Listed: formation energy, density and band gap of 18 crystals that contain bromine, computed with PBEsol in VASP 6.6.1. The mean atomic mass column is fixed by composition and is not a result of the calculations.

```
crystal                 mean atomic mass (u)  formation energy (eV/atom)  density (g/cm³)  band gap (eV)
Cs2CdSnBr3Cl3 (Pmmm)                   84.30                     −1.4296            4.203          0.000
CsKInAgBr6 (F-43m)                     87.41                     −1.2446            4.519          0.000
Rb2InAgBr6 (Fm-3m)                     87.30                     −1.2395            4.529          0.000
RbBr (CsCl type)                       82.69                     −1.8310            4.057          4.027
Na4Br3F (Pm-3m)                        43.83                     −1.8111            3.090          4.202
Rb4IBr3 (Pm-3m)                        88.56                     −1.7909            3.457          4.027
Li2BrCl (Pmc2_1)                       32.31                     −1.7581            2.414          5.170
K3Br2Cl (P-6m2)                        52.09                     −1.8603            2.571          4.338
KH2Br3O (Pc)                           42.40                     −1.0809            3.033          2.400
Cs2CuPbBr6 (Fm-3m)                    101.60                     −1.2363            5.225          0.000
Li6BrClO2 (P4/mmm)                     18.90                     −1.8305            2.665          4.510
KAgBr2 (Pmmm)                          76.69                     −1.0746            4.493          1.426
KCdI2Br (P4/mmm)                       97.04                     −1.0973            4.292          0.000
CdBr2 (fluorite)                       90.74                     −0.7111            5.574          0.244
Cs2SnPbBr2Cl4 (I4/mmm)                 89.33                     −1.4670            4.111          0.848
Cs2WI3Br3 (R3m)                       118.90                     −1.0533            5.385          0.000
MgNbPBr (Pmm2)                         57.02                     −0.1389            3.936          0.000
Sr3V2Br2O5 (I4/mmm)                    50.38                     −2.5619            5.114          0.000
```

Where the density is higher, the band gap is usually smaller. Compare KAgBr2 (density 4.493 g/cm³, band gap 1.426 eV) with MgNbPBr (density 3.936 g/cm³, band gap 0.000 eV). KAgBr2 has the higher density, yet the larger band gap. One more exception concerns CdBr2 and Cs2CdSnBr3Cl3. The density is higher for CdBr2 (5.574 g/cm³) than for Cs2CdSnBr3Cl3 (4.203 g/cm³), while the band gap of CdBr2 (0.244 eV) is larger than that of Cs2CdSnBr3Cl3 (0.000 eV). The mean density is 3.193 g/cm³ for the 5 crystals that contain chlorine and 4.362 g/cm³ for all others. With almost equal density, 4.057 g/cm³ for RbBr and 4.111 g/cm³ for Cs2SnPbBr2Cl4, the two still differ clearly in band gap (4.027 eV and 0.848 eV). At 5.574 g/cm³, the density of CdBr2 is the highest in the table. The lowest is that of Li2BrCl, at 2.414 g/cm³.